### Mean nearest-neighbour distances of crystals of space group R3m that contain phosphorus

We calculated the mean nearest-neighbour distances of 11 crystals of space group R3m that contain phosphorus with PET-OMAD-S, using UPET 0.3.1, and list them in the table. The mean atomic mass in the table is not a result of the calculations but follows directly from the formula.

| crystal | mean atomic mass (u) | mean nearest-neighbour distance (Å) |
|---|---|---|
| AlGaPN | 35.42 | 2.06 |
| InBP2 | 46.89 | 2.12 |
| MgRuP2 | 46.83 | 2.29 |
| Al3Ga2P5 | 37.53 | 2.36 |
| Ga4SbP3 | 61.70 | 2.38 |
| Al3GaAs2P2 | 45.31 | 2.39 |
| ZnInPS | 60.81 | 2.39 |
| Al4SbP3 | 40.33 | 2.40 |
| In4SbP3 | 84.25 | 2.57 |
| MgGeBiP | 84.22 | 2.58 |
| SbP | 76.37 | 2.65 |

The mean atomic mass and the mean nearest-neighbour distance largely go together: a higher mean atomic mass usually comes with a larger mean nearest-neighbour distance. Not every pair fits, however. Compared with Al4SbP3, InBP2 has the higher mean atomic mass, 46.89 u against 40.33 u, and still its mean nearest-neighbour distance of 2.12 Å is smaller than the 2.40 Å of Al4SbP3. Of the crystals in the table, SbP has the largest mean nearest-neighbour distance, at 2.65 Å, while AlGaPN has the smallest, at 2.06 Å.